For 8 crystals that contain bismuth, the table gives the maximum zone-centre phonon frequency without LO shift, elastic constant C11 and volume per atom as calculated with PET-OMat-S in UPET.

| crystal | structure | max. phonon at Γ, no LO shift (cm⁻¹) | C11 (GPa) | volume per atom (Å³) |
|---|---|---|---|---|
| CaLiBi | P4/nmm | 345.6 | 69.23 | 26.878 |
| LiCeBi | half-Heusler | 330.2 | 84.98 | 27.134 |
| AgGe2BiP4 | I-4 | 341.9 | 90.00 | 23.925 |
| Cu2BiSb | P-6m2 | 192.9 | 99.01 | 20.768 |
| LaAlBi2O6 | R3 | 599.8 | 136.15 | 14.760 |
| Bi2SeO2 | I4/mmm | 415.3 | 148.66 | 19.061 |
| InNi3AuBi | P3m1 | 175.9 | 156.94 | 16.035 |
| AlFeBi2O6 | R3 | 665.3 | 243.75 | 12.138 |

- AlFeBi2O6 has the highest elastic constant C11 in the table (243.75 GPa), and CaLiBi has the lowest elastic constant C11 (69.23 GPa).
- Where the volume per atom is larger, the elastic constant C11 is mostly lower.
- One exception is LiCeBi, whose volume per atom (27.134 Å³) is larger than that of CaLiBi (26.878 Å³) while its elastic constant C11 (84.98 GPa) is higher than that of CaLiBi (69.23 GPa).
- The mean elastic constant C11 is 176.19 GPa for the 3 crystals that contain oxygen and 100.03 GPa for the others.